Calculations with SevenNet-0 in SevenNet 0.13.0 gave the mean nearest-neighbour distance and shear modulus of 7 crystals that contain zirconium, which the table reports. The mean atomic mass follows from the chemical formula and is not a result of the calculations.

| crystal | structure | mean nearest-neighbour distance (Å) | shear modulus (GPa) | mean atomic mass (u) |
|---|---|---|---|---|
| Sr2ZrRuO6 | C2/m | 2.13 | 51 | 46.35 |
| ZrTiZn2O6 | R3 | 1.94 | 41 | 36.58 |
| ZrHfSn2O6 | R3m | 2.08 | 38 | 60.31 |
| Ba4ZrHfTi2O12 | I4/mmm | 2.20 | 95 | 55.34 |
| MgZrHf2 | Pmm2 | 3.10 | 16 | 118.13 |
| ZrZn2Cu3 | P-3m1 | 2.54 | 29 | 68.77 |
| Y2Sc2ZrHfO10 | Cm | 2.10 | 51 | 43.59 |

The shear modulus is highest for Ba4ZrHfTi2O12, at 95 GPa, and lowest for MgZrHf2, at 16 GPa. Crystals with a higher mean atomic mass tend to have a lower shear modulus. The tendency does not hold for Ba4ZrHfTi2O12 compared with ZrTiZn2O6. Although the mean atomic mass of Ba4ZrHfTi2O12 is higher, at 55.34 u against 36.58 u, its shear modulus of 95 GPa is higher than the 41 GPa of ZrTiZn2O6.